# Volume per atom and density of crystals of four elements

Table entries give the volume per atom and density for 10 crystals of four elements. These values come from SevenNet-l3i5 calculations carried out in SevenNet. The column of mean atomic masses is derived from the formula, not from the calculations.

```
crystal     structure  volume per atom (Å³)  density (g/cm³)  mean atomic mass (u)
V2MnNiO7           C2                  12.8              3.9                    30
HfTi2V2N5        Immm                   9.9              7.5                    45
NbVSiC            R3m                  12.8              6.0                    46
TiTaVSi6           P2                  14.0              5.9                    50
Ba2CoMoO6       Fm-3m                  13.8              6.3                    53
Li3Bi2PS6       P-3m1                  19.9              4.6                    55
NbCr2WN2       P4/nmm                  11.1             10.2                    68
Ni3Sb2PCl          C2                  17.6              6.6                    69
GaIn4SbAs4       I4mm                  24.7              6.4                    95
YRe2SiC          Cmcm                  15.8             10.6                   100
```

The volume per atom ranges from 9.9 Å³ for HfTi2V2N5 to 24.7 Å³ for GaIn4SbAs4. The table shows a tendency for the mean atomic mass to grow as the volume per atom grows. The tendency does not hold for TiTaVSi6 and NbCr2WN2. Of the two, TiTaVSi6 has the larger volume per atom, at 14.0 Å³ compared with 11.1 Å³. Its mean atomic mass, however, is lower: 50 u compared with 68 u. Li3Bi2PS6 and YRe2SiC likewise do not follow the tendency. With 19.9 Å³, Li3Bi2PS6 has a larger volume per atom than YRe2SiC, which reaches 15.8 Å³. The mean atomic mass of Li3Bi2PS6 is nonetheless lower, at 55 u against 100 u. The mean volume per atom is 12.4 Å³ for the 4 crystals that contain vanadium. It is 17.1 Å³ for all other crystals in the table.